# Computed defect formation energy and maximum shift of a host atom, point defects in crystals that contain tin

Given: the defect formation energy and maximum shift of a host atom of 12 point defects in crystals that contain tin, as calculated with MACE-MPA-0 in MACE.

```
crystal     crystal structure                                                                      defect  defect formation energy (eV)  max. shift of a host atom (Å)
Sn3N4                  P6_3/m                                           Cu interstitial, cell of 29 atoms                         1.196                           0.66
TiPtSn           half-Heusler                                            O interstitial, cell of 25 atoms                        −1.156                           0.23
SiGe2SnO8                Cmm2                         O vacancy (next to 2 Ge and 1 Sn), cell of 23 atoms                         4.536                           0.39
Si3Ge4Sn                 Amm2  Si-on-Sn antisite, −2% biaxial strain in the (001) plane, cell of 32 atoms                        −0.343                           0.20
Cd6SnO8                 Fm-3m                                            O interstitial, cell of 31 atoms                         1.184                           1.07
Ge3Sn                   P-4m2                                           Li interstitial, cell of 33 atoms                        −0.261                           0.08
Si6Ge5Sn                 P3m1                                           Sn interstitial, cell of 37 atoms                         2.209                           2.43
Si2Ge3SnN8               Imm2                                           Li interstitial, cell of 29 atoms                         1.614                           0.23
Si2Sn                    P3m1                 Sn-on-Si antisite (next to 1 Si and 3 Sn), cell of 24 atoms                        −0.107                           0.21
Ba2ZrSnO6                I4/m                                         Zr-on-Ba antisite, cell of 30 atoms                         1.763                           1.59
Tl2SnAs2S6                P-3                                                Tl vacancy, cell of 32 atoms                         0.997                           0.26
GeSnAsP                    Cm                                          Sn-on-P antisite, cell of 36 atoms                         0.296                           0.39
```

As a tendency, the defect formation energy is higher where the maximum shift of a host atom is larger. The Sn-on-P antisite in GeSnAsP breaks this tendency: its maximum shift of a host atom is larger than that of the Li interstitial in Si2Ge3SnN8 (0.39 Å against 0.23 Å), yet its defect formation energy is lower (0.296 eV against 1.614 eV). Compare the O interstitial in Cd6SnO8 with the O vacancy in SiGe2SnO8 as well. The maximum shift of a host atom of the O interstitial in Cd6SnO8 is larger (1.07 Å versus 0.39 Å), while its defect formation energy is lower (1.184 eV versus 4.536 eV), which is another exception. The maximum shift of a host atom ranges from 0.08 Å for the Li interstitial in Ge3Sn to 2.43 Å for the Sn interstitial in Si6Ge5Sn. The defects are neutral, and their energies are for atoms exchanged with the pure elements.